### Point defects in crystals that contain selenium, with calculated defect formation energy, maximum shift of a host atom and outward shift of the neighbours

The table lists defect formation energy, maximum shift of a host atom and outward shift of the neighbours for 6 point defects in crystals that contain selenium. All values were calculated with r2SCAN in the unnamed code.

```
crystal     crystal structure                                             defect  defect formation energy (eV)  max. shift of a host atom (Å)  mean outward shift of neighbours (Å)
Ge3SnTe3Se                 Pm  Se-on-Te antisite (site 1 of 3), cell of 32 atoms                         −0.17                           0.15                                  −0.1
CdSn3Se4                 R-3m  Cd-on-Sn antisite (site 2 of 2), cell of 32 atoms                         −0.39                           0.09                                  −0.1
SnPb4TeSe4                 Cm  Pb-on-Se antisite (site 2 of 4), cell of 30 atoms                          3.08                           0.09                                   0.1
Lu4Se3S                 Pm-3m                 S-on-Se antisite, cell of 32 atoms                         −0.78                           0.17                                  −0.2
Pb2TeSe                  C2/m         Se vacancy (site 2 of 2), cell of 35 atoms                          2.73                           0.07                                   0.0
ZnBeTeSe                 Pmm2                       Te vacancy, cell of 31 atoms                          2.90                           0.77                                  −0.1
```

There is a tendency here. Crystals with a larger maximum shift of a host atom usually have a smaller outward shift of the neighbours. An example that breaks the trend is the Pb-on-Se antisite in SnPb4TeSe4, whose maximum shift of a host atom of 0.09 Å is larger than the 0.07 Å of the Se vacancy in Pb2TeSe, but whose outward shift of the neighbours of 0.1 Å is larger than the 0.0 Å of the Se vacancy in Pb2TeSe. Mean maximum shift of a host atom: 0.11 Å for the 3 crystals that contain tin, 0.34 Å for the rest. For maximum shift of a host atom, the top value is 0.77 Å, for the Te vacancy in ZnBeTeSe. The bottom value is 0.07 Å, for the Se vacancy in Pb2TeSe.

All defects are neutral. Energies refer to exchange of atoms with the pure elements.